For 15 crystals that contain titanium, elastic constant C33, volume per atom and bulk modulus were calculated with MACE-MPA-0 using MACE 0.3.16. The results are given below.

| crystal | structure | C33 (GPa) | volume per atom (Å³) | bulk modulus (GPa) |
|---|---|---|---|---|
| TiVGe | I4/mmm | 290.1 | 15.13 | 151.18 |
| Ti4NiRu5 | P4/mmm | 336.7 | 14.20 | 218.89 |
| TiS | I4_1md | 241.2 | 14.81 | 164.98 |
| Ti4Al3C6 | P6_3/mmc | 365.3 | 10.76 | 226.51 |
| TiMo2 | CdI2 type | 280.0 | 15.84 | 210.20 |
| TiGe2SnO6 | R3m | 101.4 | 13.44 | 83.10 |
| ZrTiCu2 | P4/mmm | 136.5 | 16.11 | 105.87 |
| HfTiRuN3 | P3m1 | 179.9 | 10.43 | 157.11 |
| HfTi2C3 | P-3m1 | 503.2 | 11.03 | 252.91 |
| La2TiCoS6 | P4/mmm | 133.6 | 19.79 | 82.43 |
| TiAlBi2O6 | P4/mmm | 228.6 | 11.76 | 159.44 |
| Zr2HfTiN4 | P4mm | 489.2 | 11.55 | 263.12 |
| TiMoN2 | R-3m | 398.3 | 9.91 | 278.24 |
| TiSi2 | P6_222 | 446.4 | 13.92 | 169.21 |
| TiNb2Ru3 | P4/mmm | 322.0 | 15.52 | 213.10 |

Of all entries, HfTi2C3 shows the highest elastic constant C33 (503.2 GPa) and TiGe2SnO6 the lowest (101.4 GPa). A higher elastic constant C33 mostly goes with a higher bulk modulus in this table. TiSi2 and Ti4NiRu5 do not follow this tendency. TiSi2 has the higher elastic constant C33 (446.4 GPa against 336.7 GPa), but its bulk modulus is lower (169.21 GPa against 218.89 GPa). The comparison of TiVGe with TiS runs against the tendency too: elastic constant C33 is 290.1 GPa for TiVGe and 241.2 GPa for TiS, so TiVGe has the higher elastic constant C33, but bulk modulus is 151.18 GPa for TiVGe and 164.98 GPa for TiS, which makes it lower for TiVGe. Mean elastic constant C33: 390.8 GPa for the 3 crystals that contain hafnium, 273.3 GPa for the remaining ones.